We report the effective hole mass and volume per atom of 17 crystals that contain tellurium, calculated at the PBEsol level with VASP 6.6.1. The mean atomic mass requires no calculation, as it is fixed by the chemical formula. These calculations give no indication of whether each crystal can be synthesised, and some of them have so far been proposed only on paper.

| crystal | hole mass (mₑ) | mean atomic mass (u) | volume per atom (Å³) |
|---|---|---|---|
| Cd6Te2SeS3 (Cm) | 0.199 | 92.07 | 28.3 |
| AlAgTeS (P1) | 0.445 | 73.63 | 24.9 |
| ZnCd3Te2Se2 (Pm) | 0.149 | 101.97 | 29.6 |
| Mg3Ag2Te4 (P-43m) | 0.204 | 88.78 | 30.2 |
| Zn2BeHgTe4 (I-42m) | 0.172 | 106.35 | 27.9 |
| Al2Cu2TeS3 (C2) | 0.421 | 50.60 | 20.0 |
| ZnAlInTe2S2 (C2) | 0.295 | 75.21 | 26.8 |
| HgPb2Te2S (P3m1) | 0.175 | 150.38 | 38.0 |
| SrCa2Te3 (C2/m) | 0.309 | 91.76 | 32.9 |
| Cd4HgTe5 (Imm2) | 0.081 | 128.82 | 34.3 |
| Zn5TeS4 (I-4m2) | 0.452 | 58.27 | 20.8 |
| Zn4Te3Se (Amm2) | 0.179 | 90.41 | 26.5 |
| NaLiTe (P4/nmm) | 0.454 | 52.51 | 24.5 |
| KNa3Te2O6 (P-3) | 1.675 | 38.27 | 16.1 |
| Ca2MgTe3 (P-3m1) | 0.327 | 81.21 | 29.4 |
| Zn4TeSe3 (P3m1) | 0.241 | 78.25 | 23.8 |
| Cd4Te3S (P-43m) | 0.142 | 108.06 | 31.7 |

A larger volume per atom is, for the most part, accompanied by a higher mean atomic mass. Comparing Mg3Ag2Te4 with Zn2BeHgTe4 illustrates a departure from the trend. With a volume per atom of 30.2 Å³ against 27.9 Å³, Mg3Ag2Te4 might be expected to follow the pattern, yet its mean atomic mass of 88.78 u is lower than the 106.35 u found for Zn2BeHgTe4. The tendency is broken too by AlAgTeS relative to Zn4TeSe3: despite the larger volume per atom of AlAgTeS (24.9 Å³, against 23.8 Å³ for Zn4TeSe3), the mean atomic mass of AlAgTeS (73.63 u) is lower than that of Zn4TeSe3 (78.25 u). Values of the volume per atom range from 16.1 Å³ for KNa3Te2O6 to 38.0 Å³ for HgPb2Te2S. Among the 3 crystals that contain mercury, the mean volume per atom is 33.4 Å³. The remaining crystals have a mean of 26.1 Å³.